Here I collect 17 crystals of the WC type together with their density, volume per atom and lattice parameter c. All values come from my own PBEsol calculations in VASP.

| crystal | density (g/cm³) | volume per atom (Å³) | c (Å) |
|---|---|---|---|
| TiO | 5.619 | 9.44 | 2.7974 |
| WN | 16.261 | 10.10 | 2.8780 |
| TiC | 4.726 | 10.52 | 2.6766 |
| TaN | 15.194 | 10.65 | 2.8731 |
| HfC | 12.369 | 12.79 | 2.8825 |
| NiMo | 9.886 | 12.99 | 4.2431 |
| TiNi | 6.725 | 13.16 | 4.0370 |
| AlCu | 5.666 | 13.27 | 4.0335 |
| CuPt | 15.966 | 13.45 | 4.2864 |
| MoP | 7.451 | 14.14 | 3.1742 |
| AlPt | 12.466 | 14.79 | 3.9509 |
| AgPt | 16.081 | 15.64 | 4.7504 |
| TiAl | 3.838 | 16.19 | 4.6215 |
| ZnGa | 6.920 | 16.21 | 5.0401 |
| HfCr | 11.148 | 17.17 | 4.3022 |
| ZrTe | 7.787 | 23.33 | 3.8566 |
| LuY | 7.437 | 29.46 | 5.4731 |

I find the largest volume per atom for LuY, at 29.46 Å³, and the smallest for TiO, at 9.44 Å³. Where the volume per atom is larger, the lattice parameter c is mostly larger as well.

I would point to ZrTe and CuPt as a case that goes against this. Although ZrTe has the larger volume per atom (23.33 Å³, compared with 13.45 Å³), its lattice parameter c (3.8566 Å) is smaller than that of CuPt (4.2864 Å). A near match in volume per atom, 12.79 Å³ for HfC and 12.99 Å³ for NiMo, does not carry over to the lattice parameter c, which is 2.8825 Å and 4.2431 Å.